### Calculated change in volume per atom and distance to the site's neighbours: point defects in crystals that contain barium

The table lists change in volume per atom and distance to the site's neighbours for 15 point defects in crystals that contain barium. All values were calculated with PBEsol in the unnamed code.

| crystal | crystal structure | defect | change in volume (%) | mean distance to neighbours (Å) |
|---|---|---|---|---|
| Ba2LaRuO6 | P-1 | Cl-doped, cell of 40 atoms | 1.631 | 2.3781 |
| BaZrO3 | P6_3/mmc | Cl-doped, cell of 30 atoms | 2.859 | 2.8404 |
| BaO | NiAs type | 2.78% Br | 1.895 | 3.0216 |
| Ba3SnO | Pm-3m | P-doped, cell of 35 atoms | −1.616 | 3.7547 |
| BaSrCa2Sb2O | I4mm | S-doped, cell of 35 atoms | 2.915 | 2.6844 |
| Ba3SrTa2O9 | P6_3/m | Se-doped, cell of 30 atoms | 2.810 | 2.7796 |
| BaMoO3 | cubic perovskite | 12.5% K | −0.904 | 2.8328 |
| BaLa2PdO5 | P4/mbm | Se-doped, cell of 36 atoms | 3.967 | 2.2897 |
| Ba5Ta4O15 | P-3m1 | Br-doped, cell of 24 atoms | 7.363 | 2.5506 |
| BaTiO3 | Amm2 | 12.5% Cd | 2.548 | 2.1811 |
| BaMg2Zn2Si3 | P-4m2 | La-doped, cell of 32 atoms | −1.493 | 3.3604 |
| BaN2 | C2/c | O-doped, cell of 24 atoms | −0.570 | 1.3790 |
| BaNiO2 | Cmcm | Ga-doped, cell of 32 atoms | 0.677 | 1.9434 |
| Ba3ZrHf2O9 | P4/mmm | Fe-doped, cell of 30 atoms | −2.783 | 1.9817 |
| Ba2LaTaO6 | R-3 | Hf-doped, cell of 40 atoms | 0.614 | 2.0728 |

Sorting the table by the distance to the site's neighbours does not bring the changes in volume per atom into any clear order.